For 7 niobium vacancies in crystals that contain oxygen, maximum shift of a host atom, outward shift of the neighbours and maximum atomic spin moment were computed at the PBEsol level with the unnamed plane-wave code, as listed below.

| crystal | crystal structure | defect | max. shift of a host atom (Å) | mean outward shift of neighbours (Å) | max. spin moment of an atom (μB) |
|---|---|---|---|---|---|
| NbAlO4 | Pnc2 | Nb vacancy, cell of 47 atoms | 0.5 | 0.2 | 0.94 |
| NbVO4 | I4_1md | Nb vacancy, cell of 35 atoms | 0.3 | 0.1 | 1.23 |
| LaYNb2O8 | C2 | Nb vacancy (site 2 of 2), cell of 23 atoms | 1.9 | -0.5 | 0.27 |
| Nb2VWO8 | Cmm2 | Nb vacancy (site 2 of 2), cell of 23 atoms | 0.4 | 0.1 | 1.07 |
| Y2TaNbO8 | C2 | Nb vacancy, cell of 47 atoms | 0.4 | 0.2 | 1.08 |
| Nb2O5 | – | Nb vacancy (5-fold site), sheet, cell of 27 atoms | 2.2 | 0.5 | 0.59 |
| Li2TaNbO6 | R3 | Nb vacancy, cell of 39 atoms | 0.7 | 0.3 | 0.85 |

Where the maximum shift of a host atom is larger, the maximum atomic spin moment is usually smaller. The trend breaks for the Nb vacancy in Nb2O5 and the Nb vacancy in LaYNb2O8. Although the maximum shift of a host atom of the Nb vacancy in Nb2O5 is larger, at 2.2 Å against 1.9 Å, its maximum atomic spin moment of 0.59 μB is larger than the 0.27 μB of the Nb vacancy in LaYNb2O8.